For this table we calculated the Fermi velocity, mean nearest-neighbour distance and Poisson's ratio of 8 crystals that contain aluminium, using LDA as implemented in Quantum ESPRESSO.

| crystal | mean Fermi velocity (×10⁵ m/s) | mean nearest-neighbour distance (Å) | Poisson's ratio |
|---|---|---|---|
| Al2AsP (R-3m) | 7.21 | 2.5327 | 0.29 |
| Al2CuRh (Heusler) | 8.60 | 2.5492 | 0.36 |
| LiAl2Ru (Heusler) | 7.49 | 2.5651 | 0.29 |
| Al2PN (R-3m) | 8.44 | 2.2023 | 0.34 |
| TiAlN2 (P4/mmm) | 6.74 | 2.0473 | 0.21 |
| ScAlCu2 (Heusler) | 5.74 | 2.6189 | 0.31 |
| AlCuGe (half-Heusler) | 7.68 | 2.4975 | 0.45 |
| AlRu (CsCl type) | 5.72 | 2.5587 | 0.28 |

If you sort by Poisson's ratio, AlCuGe comes out on top with 0.45, while TiAlN2 sits at the bottom with 0.21. Looking at Fermi velocity and Poisson's ratio side by side, most crystals with a higher Fermi velocity also show a higher Poisson's ratio.

One exception is Al2AsP. Its Fermi velocity is higher than that of ScAlCu2 (7.21 ×10⁵ m/s against 5.74 ×10⁵ m/s), yet its Poisson's ratio is lower (0.29 against 0.31). The mean Poisson's ratio is 0.37 for the 3 crystals that contain copper and 0.28 for all the others.